**Crystals with the Heusler structure, with density and lattice parameter a**

Listed: density and lattice parameter a of 10 crystals with the Heusler structure, computed with LAK in VASP. The mean atomic mass is given by the chemical formula alone and was not calculated.

```
crystal  density (g/cm³)  mean atomic mass (u)  a (Å)
TiNi2Sn             8.07                  71.0   6.16
TiFe2Sn             8.27                  69.6   6.07
HfAlNi2             9.42                  80.7   6.11
ZrAlNi2             6.70                  58.9   6.16
TiInNi2             7.91                  70.0   6.17
NbAlFe2             7.32                  57.9   5.95
NbCo2Ag             9.31                  79.7   6.10
NbWMo2             11.55                 117.2   6.46
NbCo2Pt            11.54                 101.5   6.16
TiAlNi2             6.16                  48.1   5.92
```

Where the lattice parameter a is larger, the mean atomic mass is usually higher as well. The trend is not followed by ZrAlNi2 and NbCo2Ag. The lattice parameter a of ZrAlNi2 is larger (6.16 Å, against 6.10 Å for NbCo2Ag), while the mean atomic mass of ZrAlNi2, at 58.9 u, is lower than the 79.7 u of NbCo2Ag. For the series TiAlNi2 5.92 Å, ZrAlNi2 6.16 Å, HfAlNi2 6.11 Å, one element moves down its group each time. The lattice parameter a changes direction along the way.